# The density of states near the Fermi level and distance to the site's neighbours of point defects in crystals that contain aluminium, as calculated

Below are the density of states near the Fermi level and distance to the site's neighbours of 11 point defects in crystals that contain aluminium, all calculated with PBEsol in VASP 6.6.1.

| crystal | crystal structure | defect | DOS within 0.4 eV of the Fermi level (states/eV per atom) | mean distance to neighbours (Å) |
|---|---|---|---|---|
| AlGa3AsN3 | P3m1 | 16.7% C | 0.13 | 1.993 |
| Zr2Al4C5 | R-3m | 8.33% Sn | 0.15 | 2.185 |
| NbAl3 | I4/mmm | Ge-doped, cell of 36 atoms | 0.19 | 2.823 |
| Al3InC3 | P-6m2 | As-doped, cell of 28 atoms | 0.24 | 2.396 |
| AlAg | P3m1 | 25% Zn | 0.32 | 2.804 |
| Al4Ni3Pt | Cmmm | Pb-doped, cell of 32 atoms | 0.35 | 2.838 |
| Al5Ni2 | P6_3/mmc | Fe-doped, cell of 28 atoms | 0.35 | 2.420 |
| ZrAl2 | P6_3/mmc | Zn-doped, cell of 36 atoms | 0.41 | 2.595 |
| Ti3Al5 | Pmmm | Pb-doped, cell of 32 atoms | 0.59 | 2.901 |
| Al3Ni2 | R-3m | 7.14% Cu | 0.66 | 2.636 |
| TiAl | Pmmm | Ga-doped, cell of 24 atoms | 0.98 | 2.848 |

Where the distance to the site's neighbours is larger, the density of states near the Fermi level tends to be higher too. Ge-doped NbAl3 and Fe-doped Al5Ni2 go the other way. The distance to the site's neighbours is 2.823 Å for Ge-doped NbAl3 and 2.420 Å for Fe-doped Al5Ni2, so larger for Ge-doped NbAl3, but the density of states near the Fermi level of Ge-doped NbAl3 is lower, 0.19 states/eV per atom against 0.35 states/eV per atom.